### Computed surface energy and mean nearest-neighbour distance of films with (11-20) faces that contain carbon

This table gives computed surface energy and mean nearest-neighbour distance for 17 films with (11-20) faces that contain carbon. The calculations used MACE-MPA-0 as implemented in MACE.

```json
[
  {"crystal": "NbSi2C3(11-20)", "crystal structure": "P3m1", "film": "9.4 Å", "surface energy (J/m²)": 1.99, "mean nearest-neighbour distance (Å)": 1.899},
  {"crystal": "Zr2Hf2CN3(11-20)", "crystal structure": "P-3m1", "film": "4.7 Å", "surface energy (J/m²)": 2.49, "mean nearest-neighbour distance (Å)": 2.134},
  {"crystal": "Ti3WC4(11-20)", "crystal structure": "R-3m", "film": "4.6 Å", "surface energy (J/m²)": 3.23, "mean nearest-neighbour distance (Å)": 2.078},
  {"crystal": "MoC(11-20)", "crystal structure": "WC type", "film": "4.4 Å", "surface energy (J/m²)": 3.13, "mean nearest-neighbour distance (Å)": 2.094},
  {"crystal": "MgSnCS(11-20)", "crystal structure": "R3m", "film": "3.8 Å", "surface energy (J/m²)": 0.44, "mean nearest-neighbour distance (Å)": 2.172},
  {"crystal": "Al2CS(11-20)", "crystal structure": "R3m", "film": "6.9 Å", "surface energy (J/m²)": 1.12, "mean nearest-neighbour distance (Å)": 2.004},
  {"crystal": "HfTiCN(11-20)", "crystal structure": "R3m", "film": "9.5 Å", "surface energy (J/m²)": 2.92, "mean nearest-neighbour distance (Å)": 2.087},
  {"crystal": "VGaC2(11-20)", "crystal structure": "R3m", "film": "4.9 Å", "surface energy (J/m²)": 1.64, "mean nearest-neighbour distance (Å)": 1.865},
  {"crystal": "HfTiC2(11-20)", "crystal structure": "R-3m", "film": "9.6 Å", "surface energy (J/m²)": 3.21, "mean nearest-neighbour distance (Å)": 2.115},
  {"crystal": "Rb4PdPtC4(11-20)", "crystal structure": "P-3m1", "film": "10.7 Å", "surface energy (J/m²)": 0.31, "mean nearest-neighbour distance (Å)": 2.101},
  {"crystal": "CrMo3C2N2(11-20)", "crystal structure": "P-3m1", "film": "4.2 Å", "surface energy (J/m²)": 2.12, "mean nearest-neighbour distance (Å)": 2.007},
  {"crystal": "Cs2PdC2(11-20)", "crystal structure": "P-3m1", "film": "5.7 Å", "surface energy (J/m²)": 0.13, "mean nearest-neighbour distance (Å)": 2.204},
  {"crystal": "Si5C3(11-20)", "crystal structure": "P3m1", "film": "7.9 Å", "surface energy (J/m²)": 1.61, "mean nearest-neighbour distance (Å)": 1.866},
  {"crystal": "CaCN2(11-20)", "crystal structure": "R-3m", "film": "5.6 Å", "surface energy (J/m²)": 0.76, "mean nearest-neighbour distance (Å)": 1.520},
  {"crystal": "ZrCdSeC(11-20)", "crystal structure": "P3m1", "film": "8.0 Å", "surface energy (J/m²)": -0.30, "mean nearest-neighbour distance (Å)": 2.317},
  {"crystal": "TiCrCN(11-20)", "crystal structure": "R3m", "film": "4.4 Å", "surface energy (J/m²)": 2.46, "mean nearest-neighbour distance (Å)": 1.947},
  {"crystal": "VSi3C4(11-20)", "crystal structure": "P3m1", "film": "4.7 Å", "surface energy (J/m²)": 2.23, "mean nearest-neighbour distance (Å)": 1.830}
]
```

Ti3WC4(11-20) has the highest surface energy in the table, at 3.23 J/m². ZrCdSeC(11-20) has the lowest, at −0.30 J/m². The surface energy and the mean nearest-neighbour distance show no clear relation in this table. The mean surface energy is 2.96 J/m² over the 4 crystals that contain titanium. It is 1.36 J/m² over the remaining crystals.